**Calculated elastic constant C44, longitudinal speed of sound, elastic constant C12 and volume per atom of crystals of two elements**

Calculations with LAMMPS at the EAM level furnish the elastic constant C44, longitudinal speed of sound, elastic constant C12 and volume per atom of the 12 crystals of two elements collected in the following table.

\begin{tabular}{lrrrrr}
\hline
crystal & structure & C44 (GPa) & longitudinal speed of sound (km/s) & C12 (GPa) & volume per atom (Å³) \\
\hline
Al2Pb & CdI2 type & 13 & 3.4 & 49 & 22.722 \\
AlAg8 & I4/mmm & 45 & 3.8 & 60 & 16.990 \\
Ni3Cu4 & I4/mmm & 95 & 5.2 & 73 & 11.549 \\
CoNi8 & I4/mmm & 122 & 5.7 & 74 & 10.927 \\
FeCu3 & Cu3Au type & 73 & 4.6 & 119 & 11.927 \\
Ni2Pd & P-6m2 & 38 & 4.5 & 121 & 12.536 \\
AlAu3 & Cu3Au type & 37 & 3.4 & 125 & 16.963 \\
AlPd3 & Cu3Au type & 60 & 4.7 & 135 & 15.159 \\
Ag2Pd7 & P-31m & 37 & 4.4 & 143 & 15.136 \\
Fe3Pt & Cu3Au type & 84 & 4.1 & 153 & 11.933 \\
Fe3Pd2 & I4/mmm & 102 & 4.9 & 154 & 12.748 \\
FeCo & CsCl type & 129 & 5.8 & 171 & 11.373 \\
\hline
\end{tabular}

There is a general tendency for the volume per atom to be smaller in those crystals whose longitudinal speed of sound is higher. Compare AlPd3 with Fe3Pt: the longitudinal speed of sound is higher for AlPd3 (4.7 km/s, against 4.1 km/s), whereas the volume per atom is larger (15.159 Å³, against 11.933 Å³). Of the crystals in the table, Al2Pb has the largest volume per atom, at 22.722 Å³, and CoNi8 the smallest, at 10.927 Å³.